### Crystals of two elements, band gaps

Table of band gaps for 6 crystals of two elements. The calculations were done in CP2K with PBE. Structures come from an earlier relaxation with rev-vdW-DF2. Mean atomic mass comes straight from the formula, not from the calculations.

```json
[
  {"crystal": "ReTe2 (Pa-3)", "band gap (eV)": 0.000, "mean atomic mass (u)": 147},
  {"crystal": "Pt3Te4 (R-3m)", "band gap (eV)": 0.000, "mean atomic mass (u)": 157},
  {"crystal": "ReTe2 (P6_3/mmc)", "band gap (eV)": 0.000, "mean atomic mass (u)": 147},
  {"crystal": "Sn2S3 (Pnma)", "band gap (eV)": 0.446, "mean atomic mass (u)": 67},
  {"crystal": "WSe2 (P6_3/mmc)", "band gap (eV)": 1.028, "mean atomic mass (u)": 114},
  {"crystal": "BN (P6_3/mmc)", "band gap (eV)": 3.503, "mean atomic mass (u)": 12}
]
```

Band gap and mean atomic mass tend to move in opposite directions here: where the band gap is larger, the mean atomic mass is mostly lower. WSe2 and Sn2S3 don't fit this. The band gap of WSe2 is larger (1.028 eV vs. 0.446 eV), but its mean atomic mass of 114 u is higher than the 67 u of Sn2S3. If we group the 3 crystals that contain tellurium on their own, their band gap averages 0.000 eV. The others average 1.659 eV.